**Calculated minimum direct gap, surface energy, mean nearest-neighbour distance and ionisation energy of films with (010) faces that contain phosphorus**

The following table gives calculated values for 11 films with (010) faces that contain phosphorus: the minimum direct gap, surface energy, mean nearest-neighbour distance and ionisation energy, obtained with PBE in the unnamed code.

```
crystal	crystal structure	film	minimum direct gap (eV)	surface energy (J/m²)	mean nearest-neighbour distance (Å)	ionisation energy (eV)
Al2GaAs2P(010)	Cm	4.0 Å	2.0	0.6	2.356	5.6
Al2Ga2InAs2P3(010)	Cm	4.0 Å	2.0	0.5	2.360	5.6
GaInAsP(010)	Cm	4.1 Å	1.9	0.4	2.400	5.5
In4As2PN(010)	Cm	4.1 Å	1.7	0.4	2.336	5.4
AlGaIn2P4(010)	Cm	8.1 Å	1.6	0.7	2.412	5.4
Al6SbAs3P2(010)	Cm	12.1 Å	1.5	0.6	2.415	5.2
AlGa2P3(010)	Imm2	5.8 Å	0.7	0.8	2.359	5.6
AlTlAsP(010)	Pm	18.7 Å	0.6	0.4	2.467	5.0
CoP2(010)	P2_1/c	5.5 Å	0.6	1.5	2.174	5.2
Ba3P4(010)	Fdd2	13.8 Å	0.5	0.4	2.655	2.8
Ga3Sb2P(010)	Imm2	19.0 Å	0.2	0.4	2.490	4.5
```

If we take only the 4 crystals that contain indium, the mean minimum direct gap is 1.8 eV. The crystals outside this group give a mean of 0.9 eV. On the whole, the minimum direct gap and the ionisation energy rise together: where the minimum direct gap is larger, the ionisation energy is mostly higher too. Not every pair follows the tendency. In4As2PN(010) has the larger minimum direct gap (1.7 eV, compared with 0.7 eV for AlGa2P3(010)), yet its ionisation energy is lower (5.4 eV, compared with 5.6 eV).